For 10 crystals of space group I4/mmm, Fermi velocity, c-axis Drude plasma energy and shear modulus were computed at the PBEsol level using VASP 6.6.1 and are summarized in the table.

\begin{tabular}{lrrr}
\hline
crystal & mean Fermi velocity (×10⁵ m/s) & c-axis Drude plasma energy (eV) & shear modulus (GPa) \\
\hline
NbGa3 & 3.5 & 2.5 & 97.48 \\
Hf2Au & 5.0 & 3.5 & 61.64 \\
NbPd3 & 4.6 & 3.7 & 96.18 \\
Pt3Re & 5.2 & 4.1 & 155.93 \\
ScAu2 & 5.8 & 4.2 & 54.07 \\
TiGa3 & 5.5 & 4.3 & 83.41 \\
HfAl3 & 6.4 & 4.6 & 89.56 \\
InNi2Cu & 6.6 & 7.4 & 60.21 \\
PtRhIr2 & 4.5 & 8.5 & 179.33 \\
InCuAu2 & 13.2 & 9.2 & 19.54 \\
\hline
\end{tabular}

PtRhIr2 has the highest shear modulus in the table (179.33 GPa), and InCuAu2 has the lowest shear modulus (19.54 GPa). In most cases the Fermi velocity is lower where the shear modulus is higher. Compared with NbPd3, Pt3Re has a higher shear modulus (155.93 GPa against 96.18 GPa), while its Fermi velocity is higher (5.2 ×10⁵ m/s against 4.6 ×10⁵ m/s). For the subset of 3 crystals that contain gold, the mean shear modulus is 45.08 GPa. For the remaining crystals it is 108.87 GPa.